Below are the band gaps of 11 crystals of space group Cc. The calculations used r2SCAN as implemented in GPAW 26.7.0. These calculations start from structures relaxed with PBEsol. Mean atomic masses need no calculation of the kind above. They are read off the chemical formula.

| crystal | mean atomic mass (u) | band gap (eV) |
|---|---|---|
| Al2S3 | 30.0 | 3.35 |
| AlGa2N3 | 34.7 | 3.14 |
| Al2GaP3 | 36.1 | 1.93 |
| Al3AsP2 | 36.3 | 1.85 |
| YAlGaN3 | 37.9 | 2.84 |
| Al3As2P | 43.6 | 1.81 |
| Cu2GeS3 | 49.3 | 0.35 |
| Al2GaAs3 | 58.1 | 1.81 |
| Al2GaSb3 | 81.5 | 1.30 |
| MgZn3Hg2Se6 | 91.3 | 1.08 |
| Cu2GeTe3 | 97.1 | 0.00 |

Al2S3 has the largest band gap in the table, 3.35 eV, and Cu2GeTe3 has the smallest band gap, 0.00 eV. Compared pair by pair, the crystal whose band gap is larger usually has the lower mean atomic mass. The tendency does not hold for Al2GaSb3 and Cu2GeS3. Although Al2GaSb3 has a larger band gap (1.30 eV against 0.35 eV), its mean atomic mass of 81.5 u is higher than the 49.3 u of Cu2GeS3. For the 8 entries that contain aluminium, the mean band gap comes to 2.25 eV. The other entries average 0.48 eV. Down the group, the band gap falls without a break: Al2GaP3 1.93 eV, Al2GaAs3 1.81 eV, Al2GaSb3 1.30 eV.